### Crystals of space group C2: refractive index, static permittivity and mean nearest-neighbour distance

The table lists refractive index, static permittivity and mean nearest-neighbour distance for 12 crystals of space group C2. All values were calculated with PBEsol in the unnamed plane-wave code.

| crystal | long-wavelength refractive index | static relative permittivity | mean nearest-neighbour distance (Å) |
|---|---|---|---|
| B3BiO6 | 1.9 | 8.42 | 1.45 |
| Ti2SiGeO8 | 1.6 | 5.24 | 1.70 |
| SiGe2SnO8 | 1.7 | 5.76 | 1.72 |
| SiGeSn2O8 | 1.8 | 6.03 | 1.74 |
| Ge3SnO8 | 1.8 | 6.21 | 1.77 |
| Ta2Zn3CdN6 | 3.0 | 24.22 | 1.99 |
| Y2ScCuAg2O6 | 2.3 | 12.28 | 2.01 |
| MgZn3Se2S2 | 2.5 | 8.98 | 2.37 |
| Mg3ZnSe2S2 | 2.2 | 7.65 | 2.41 |
| AlAgSiTe2Se2 | 3.0 | 11.16 | 2.44 |
| Al3Ga2As5 | 3.3 | 12.98 | 2.45 |
| MgZn3Te2Se2 | 2.7 | 10.24 | 2.51 |

Compare static permittivity and refractive index. In most cases, the crystal with the higher static permittivity also has the higher refractive index. Compare Y2ScCuAg2O6 with MgZn3Te2Se2. Y2ScCuAg2O6 has the higher static permittivity: 12.28 against 10.24. Its refractive index is lower, though: 2.3 against 2.7. The mean static permittivity is 5.81 for the 4 crystals that contain germanium, and 11.99 for the others.

These calculations do not show whether all of these crystals can be made. Some exist only on paper.